# Calculated density, lattice parameter a and density of states near the Fermi level of crystals of space group P6_3/mmc that contain nitrogen

The table below lists the density, lattice parameter a and density of states near the Fermi level of 11 crystals of space group P6_3/mmc that contain nitrogen, as calculated with r2SCAN+SOC in the unnamed code.

| crystal | density (g/cm³) | a (Å) | DOS within 0.2 eV of the Fermi level (states/eV per atom) |
|---|---|---|---|
| LuTaN2 | 13.8 | 3.1293 | 0.0 |
| ScTaN2 | 9.8 | 3.0572 | 0.0 |
| YTaN2 | 10.3 | 3.1709 | 0.0 |
| CdWN2 | 11.9 | 2.9624 | 0.1 |
| TaMoN2 | 12.2 | 2.8948 | 0.2 |
| NbMoN2 | 8.6 | 2.9009 | 0.3 |
| Ti2SiN | 4.7 | 2.9717 | 0.3 |
| MoN | 9.1 | 2.8463 | 0.4 |
| Ti2GaN | 5.8 | 2.9973 | 0.4 |
| Ti2AlN | 4.3 | 2.9773 | 0.4 |
| TiMoN2 | 7.3 | 2.8530 | 0.6 |

The density of states near the Fermi level and the density tend to move in opposite directions: where the density of states near the Fermi level is higher, the density is mostly lower. An exception is TaMoN2 compared with ScTaN2: its density of states near the Fermi level is higher, 0.2 states/eV per atom against 0.0 states/eV per atom, yet its density, 12.2 g/cm³, is higher than the 9.8 g/cm³ of ScTaN2. A further exception is MoN, whose density of states near the Fermi level is higher than that of Ti2SiN (0.4 states/eV per atom against 0.3 states/eV per atom), yet whose density, at 9.1 g/cm³, is higher than the 4.7 g/cm³ found for Ti2SiN.